**Summary of electron affinity, minimum direct gap and ionisation energy in films with (11-20) faces**

Here we give calculated electron affinity, minimum direct gap and ionisation energy for 13 films with (11-20) faces. All values come from PBE runs in Quantum ESPRESSO 7.5.

| crystal | crystal structure | film | electron affinity (eV) | minimum direct gap (eV) | ionisation energy (eV) |
|---|---|---|---|---|---|
| Hg2TeSe(11-20) | P3m1 | 6.9 Å | 4.4 | 0.974 | 5.4 |
| Al3GaSb3As(11-20) | R3m | 8.6 Å | 4.0 | 1.206 | 4.9 |
| GaInP2(11-20) | P3m1 | 8.1 Å | 3.8 | 1.657 | 5.4 |
| Ge3Sn(11-20) | R3m | 6.4 Å, H-capped | 3.8 | 1.149 | 4.7 |
| GaInAsP(11-20) | R3m | 4.1 Å | 3.6 | 1.873 | 5.3 |
| SiGe(11-20) | R-3m | 9.9 Å, H-capped | 3.6 | 0.968 | 4.6 |
| Al2O3(11-20) | R3m | 7.6 Å | 3.5 | 3.271 | 6.7 |
| MgZn3Te2S2(11-20) | P3m1 | 8.3 Å | 3.5 | 1.974 | 5.5 |
| SiSn(11-20) | R-3m | 4.2 Å, H-capped | 3.3 | 1.800 | 5.1 |
| Li3As(11-20) | P6/mmm | 11.3 Å | 3.1 | 1.012 | 4.0 |
| Pb3SeS2(11-20) | P-3m1 | 4.3 Å | 3.1 | 1.861 | 4.8 |
| Sr4HN2F(11-20) | – | 8 Å, H at the surface | 1.5 | 0.923 | 2.4 |
| Cs2O(11-20) | R-3m | 12.8 Å | 1.5 | 0.604 | 2.1 |

Broadly, a larger minimum direct gap goes with a higher ionisation energy in this set. Despite a minimum direct gap of 1.861 eV, larger than the 0.974 eV of Hg2TeSe(11-20), Pb3SeS2(11-20) has an ionisation energy of 4.8 eV, which is lower than the 5.4 eV of Hg2TeSe(11-20). Of all entries, Al2O3(11-20) has the largest minimum direct gap, at 3.271 eV, and Cs2O(11-20) the smallest, at 0.604 eV.